Using PET-OMat-S in UPET 0.3.1, we computed the mean nearest-neighbour distance and lattice parameter c of 13 crystals with the hcp structure. The table summarizes what came out.

| crystal | mean nearest-neighbour distance (Å) | c (Å) |
|---|---|---|
| Be | 2.2038 | 3.5555 |
| Cu | 2.5509 | 4.1904 |
| Ru | 2.6589 | 4.2887 |
| Pd | 2.7753 | 4.6122 |
| Pt | 2.7927 | 4.6576 |
| Li | 3.0409 | 4.9469 |
| W | 2.7736 | 4.9752 |
| Nb | 2.8795 | 5.2529 |
| Lu | 3.4251 | 5.5192 |
| Tm | 3.4466 | 5.5283 |
| Bi | 3.5098 | 5.7022 |
| Pb | 3.5630 | 5.9018 |
| La | 3.7422 | 6.2078 |

The table shows a positive tendency between mean nearest-neighbour distance and lattice parameter c. A larger mean nearest-neighbour distance mostly comes with a larger lattice parameter c. A counterexample: Pt (mean nearest-neighbour distance 2.7927 Å, lattice parameter c 4.6576 Å) and W (mean nearest-neighbour distance 2.7736 Å, lattice parameter c 4.9752 Å). The mean nearest-neighbour distance of Pt is larger, yet its lattice parameter c is smaller. The mean nearest-neighbour distance spans a range from 2.2038 Å for Be up to 3.7422 Å for La.